Calculated product of resistivity and mean free path, basal-plane Drude plasma energy and density of states near the Fermi level for crystals of three elements

Table lists 8 crystals of three elements with product of resistivity and mean free path, basal-plane Drude plasma energy and density of states near the Fermi level, calculated with r2SCAN in the unnamed plane-wave code.

| crystal | structure | resistivity × mean free path (×10⁻¹⁶ Ω m²) | basal-plane Drude plasma energy (eV) | DOS within 0.2 eV of the Fermi level (states/eV per atom) |
|---|---|---|---|---|
| NbWGe4 | P4/mmm | 19.9 | 4.5 | 0.283 |
| MoSiAs | P4/nmm | 12.7 | 4.3 | 0.530 |
| SrPdAs | P6_3/mmc | 16.3 | 5.7 | 0.646 |
| WGeC2 | P3m1 | 19.2 | 3.9 | 0.220 |
| AlCuAg | P3m1 | 9.1 | 7.5 | 0.292 |
| TiTaCu | P4/nmm | 7.9 | 5.9 | 0.910 |
| In4NiCu | P4/mmm | 10.0 | 7.7 | 0.340 |
| Ti3Cu2W | P4/mmm | 8.7 | 4.5 | 1.159 |

The highest density of states near the Fermi level belongs to Ti3Cu2W (1.159 states/eV per atom) and the lowest to WGeC2 (0.220 states/eV per atom). Where the density of states near the Fermi level is higher, the product of resistivity and mean free path is mostly smaller. Counterexample: density of states near the Fermi level of SrPdAs is higher than that of AlCuAg (0.646 states/eV per atom, 0.292 states/eV per atom), yet the product of resistivity and mean free path of SrPdAs is larger (16.3 ×10⁻¹⁶ Ω m², 9.1 ×10⁻¹⁶ Ω m²).